### Lattice parameter a, density and band gap across crystals with the wurtzite structure

Here are 10 crystals with the wurtzite structure with their lattice parameter a, density and band gap. The values come from AM05 calculations run in VASP 6.6.1. The values for mean atomic mass follow from the formula alone and weren't calculated.

```
crystal  a (Å)  density (g/cm³)  band gap (eV)  mean atomic mass (u)
BN        2.54              3.5            5.0                  12.4
MnN       2.92              6.0            0.0                  34.5
SiC       3.08              3.2            2.1                  20.0
CuO       3.09              6.0            0.0                  39.8
AlN       3.11              3.3            4.2                  20.5
NbN       3.17              6.8            0.0                  53.5
GaN       3.18              6.1            2.0                  41.9
GeC       3.24              5.8            2.3                  42.3
InN       3.54              6.9            0.0                  64.4
ZnSe      3.99              5.3            1.3                  72.2
```

- There is a general tendency for the lattice parameter a to be larger where the mean atomic mass is higher, with some exceptions.
- MnN doesn't fit that tendency. Its mean atomic mass is higher than that of SiC (34.5 u against 20.0 u), yet its lattice parameter a is smaller (2.92 Å against 3.08 Å).
- At the top end for lattice parameter a is ZnSe with 3.99 Å. At the bottom is BN with 2.54 Å.
- For BN 2.54 Å, AlN 3.11 Å, GaN 3.18 Å, InN 3.54 Å, where only one element is replaced by the next one down its group, the lattice parameter a increases steadily.